Table of formation energy, transverse speed of sound and Young's modulus, crystals that contain nickel

Below are the formation energy, transverse speed of sound and Young's modulus of 14 crystals that contain nickel, each obtained from a PET-OMat-S calculation in UPET 0.3.1.

```
crystal      structure  formation energy (eV/atom)  transverse speed of sound (km/s)  Young's modulus (GPa)
Ni3IrRu4          Fmm2                      0.1103                              3.00                 292.39
Al6NiRh2Ru3       Cmmm                     -0.8164                              3.65                 256.20
Co2NiPt           C2/m                     -0.0343                              2.75                 244.39
Ti4NiPt3Si4      P-43m                     -0.8948                              3.08                 195.91
MnFe2Ni5Pd4       Pmmm                     -0.1020                              2.79                 193.97
FeCoNi            Pmm2                      0.0211                              2.75                 167.67
Ni2Cu5            C2/m                      0.0098                              2.63                 166.34
Co3Ni3Pd4           Cm                      0.0453                              2.37                 153.13
AlNi2Cu2          R-3m                     -0.1428                              2.73                 150.99
Al4Ni4CuIr          Cm                     -0.5825                              2.62                 150.10
Co3Ni3Sn2         Pmm2                     -0.0188                              2.36                 141.71
Hf4Co3Ni         Im-3m                     -0.3975                              1.91                 123.91
Hf2NiRuSi2        R-3m                     -0.3502                              2.20                 119.38
ZnGa4Ni           C2/m                     -0.1567                              1.92                  65.06
```

Range of the formation energy: from -0.8948 eV/atom for Ti4NiPt3Si4 to 0.1103 eV/atom for Ni3IrRu4. No trend links the Young's modulus to the formation energy among the listed crystals. The mean formation energy is -0.5139 eV/atom among the 3 crystals that contain aluminium and -0.1607 eV/atom among the others.